Listed below are 13 crystals that contain oxygen with their volume per atom and minimum direct gap. The values were calculated in VASP 6.6.1 at the r2SCAN+D3(BJ) level. Unlike the other columns, the mean atomic mass followed directly from the chemical formula.

```
crystal    structure  mean atomic mass (u)  volume per atom (Å³)  minimum direct gap (eV)
GeO2          rutile                    35                   9.4                    2.356
MgZnO2          R-3m                    30                   9.4                    3.798
NbI2O             C2                    91                  27.2                    1.106
Bi2Te2O       P4/nmm                   138                  28.1                    0.919
MgZn3O4         Amm2                    36                  11.7                    1.699
H2O         I4_1/amd                     6                   5.9                    6.558
CdSnO2        P2_1/m                    66                  16.8                    1.182
ZrO2            R-3m                    41                  12.6                    4.590
Ca4P2O        I4/mmm                    34                  21.4                    1.840
AlPO4          I-42m                    20                  11.7                    6.526
KBiO2           R-3m                    70                  17.1                    2.081
PtO2       CdI2 type                    76                  11.5                    2.242
Bi2BrClO2       Imma                    94                  19.9                    3.021
```

Crystals with a larger minimum direct gap mostly had a smaller volume per atom. One counterexample was Bi2BrClO2, whose minimum direct gap of 3.021 eV was larger than that of MgZn3O4, at 1.699 eV. Its volume per atom, 19.9 Å³, was nevertheless larger than the 11.7 Å³ found for MgZn3O4. Of the crystals in the table, H2O had the largest minimum direct gap, at 6.558 eV, and Bi2Te2O the smallest, at 0.919 eV.